Formation energy, net spin moment per atom and volume per atom of crystals that contain magnesium

Using VASP with PBE, we obtained the formation energy, net spin moment per atom and volume per atom of 12 crystals that contain magnesium, listed below. Mean atomic masses are taken from the chemical formulas rather than from the calculations.

```
crystal                 formation energy (eV/atom)  mean atomic mass (u)  net moment per atom (μB)  volume per atom (Å³)
Ba6Mg15Mn8 (Fm-3m)                            0.16                    56                      1.05                 26.94
Mg2Mn2Te3Se (P3m1)                           -0.51                    78                      1.24                 24.45
La2MgNi2 (P4/mbm)                            -0.32                    84                      0.00                 22.65
Mg3CrAu10Hg2 (Pmm2)                          -0.24                   156                      0.22                 18.19
Mg4Co3PdRh6 (P6_3/mmc)                        0.02                    71                      0.66                 15.65
Li8MgMn3Ir4 (P-42m)                          -0.10                    63                      0.21                 13.70
MgGaFe6Ge5 (P-6m2)                           -0.17                    61                      0.00                 13.59
MgFe2P (Pnma)                                -0.33                    42                      0.85                 13.05
MgCdCo4O6 (P3m1)                             -1.02                    39                      1.00                 12.65
Mg2Co5GeC2 (P4/mbm)                          -0.08                    44                      0.00                 10.55
MgAl2Fe20B6 (Fm-3m)                          -0.23                    43                      1.34                 10.43
MgMnO3 (I4/mcm)                              -1.95                    25                      0.00                  9.70
```

As a general tendency, the mean atomic mass is higher in crystals whose volume per atom is larger. Ba6Mg15Mn8 and Mg3CrAu10Hg2 go against this trend: Ba6Mg15Mn8 has the larger volume per atom of the two (26.94 Å³ against 18.19 Å³), yet its mean atomic mass is lower (56 u against 156 u). The volume per atom is largest for Ba6Mg15Mn8 (26.94 Å³) and smallest for MgMnO3 (9.70 Å³).